# Computed values for crystals of space group P-42m that contain arsenic: density, lattice parameter a and minimum direct gap

Using Quantum ESPRESSO 7.5 with PBEsol, the density, lattice parameter a and minimum direct gap were calculated for 6 crystals of space group P-42m that contain arsenic, and the results are gathered in the table. The mean atomic mass is included for reference. It follows from the formula and is not an outcome of the calculations.

| crystal | density (g/cm³) | mean atomic mass (u) | a (Å) | minimum direct gap (eV) |
|---|---|---|---|---|
| B4As2PN | 4.515 | 29.8 | 4.4306 | 0.37 |
| B4SbAs2P | 5.104 | 43.2 | 4.8326 | 0.86 |
| AlGaIn2As4 | 5.129 | 78.3 | 5.8652 | 0.23 |
| Li2AuAsS4 | 4.211 | 51.8 | 5.4556 | 0.54 |
| AlGa2InAs4 | 5.034 | 72.6 | 5.7595 | 0.44 |
| Al4SbAs2P | 3.597 | 51.3 | 5.7451 | 0.53 |

Broadly, crystals with a higher mean atomic mass also tend to have a larger lattice parameter a. Li2AuAsS4 does not fit this tendency: its mean atomic mass is higher than that of Al4SbAs2P (51.8 u against 51.3 u), yet its lattice parameter a is smaller (5.4556 Å against 5.7451 Å).